# Values of Debye temperature, Poisson's ratio, Young's modulus and lattice parameter a for crystals with the rock-salt structure

The table lists Debye temperature, Poisson's ratio, Young's modulus and lattice parameter a for 6 crystals with the rock-salt structure. All values were calculated with CHGNet 0.3.0 in the chgnet package.

| crystal | elastic Debye temperature (K) | Poisson's ratio | Young's modulus (GPa) | a (Å) |
|---|---|---|---|---|
| TiN | 585.5 | 0.3667 | 201.38 | 4.25 |
| ThN | 283.2 | 0.3745 | 154.40 | 5.17 |
| ScP | 337.8 | 0.3513 | 65.03 | 5.34 |
| SiGe | 279.1 | 0.3953 | 61.73 | 5.19 |
| TaN | 126.7 | 0.4830 | 30.06 | 4.43 |
| GaAs | 154.4 | 0.4020 | 26.00 | 5.43 |

Where the Debye temperature is higher, the Young's modulus is usually higher too. The tendency fails for ScP and ThN. The Debye temperature is 337.8 K for ScP and 283.2 K for ThN. The Young's modulus is 65.03 GPa for ScP and 154.40 GPa for ThN, so that of ScP is lower. The Debye temperature hardly separates ThN (283.2 K) from SiGe (279.1 K). The Young's modulus does, at 154.40 GPa against 61.73 GPa. Of the crystals in the table, TiN has the highest Young's modulus, at 201.38 GPa. The lowest Young's modulus belongs to GaAs, at 26.00 GPa.